Calculations with PBE0@PBE, run in GPAW, supplied the band gaps of the 11 crystals that contain zinc collected in the table below. Before these calculations, the crystal structures had been relaxed with a different method, PBEsol. Unlike the other columns, the mean atomic mass needs no calculation of this kind, since it comes straight from the formula.

| crystal | mean atomic mass (u) | band gap (eV) |
|---|---|---|
| Zn4SeS3 (Pm) | 54.58 | 3.848 |
| MgZnGa4O8 (F-43m) | 35.47 | 5.361 |
| Zn5HgTe5S (Cm) | 99.80 | 2.062 |
| ZnBeS2 (P3m1) | 34.63 | 4.953 |
| Zn2CdTe3 (P6_3mc) | 104.33 | 2.449 |
| MgZn2O3 (Cmc2_1) | 33.84 | 4.036 |
| Zn2Al3InO8 (R-3m) | 32.47 | 5.285 |
| Zn2GeO3 (P6_3mc) | 41.90 | 2.529 |
| CdZnS2 (P-4m2) | 60.48 | 3.257 |
| MgZnCd2O4 (P3m1) | 47.31 | 2.142 |
| Zn2TeS (R3m) | 72.60 | 1.897 |

- There is a general trend linking the two properties. Crystals whose band gap is larger mostly have a mean atomic mass that is lower.
- Zn4SeS3 and Zn2GeO3 go against the tendency: Zn4SeS3 has the larger band gap of the two (3.848 eV against 2.529 eV), while its mean atomic mass is higher (54.58 u against 41.90 u).
- A second exception involves MgZnGa4O8 and MgZn2O3: MgZnGa4O8 has the larger band gap, 5.361 eV against 4.036 eV, yet its mean atomic mass is higher, at 35.47 u compared with 33.84 u for MgZn2O3.
- At one end of the range stands MgZnGa4O8, whose band gap of 5.361 eV is the largest here. At the other end is Zn2TeS, with 1.897 eV.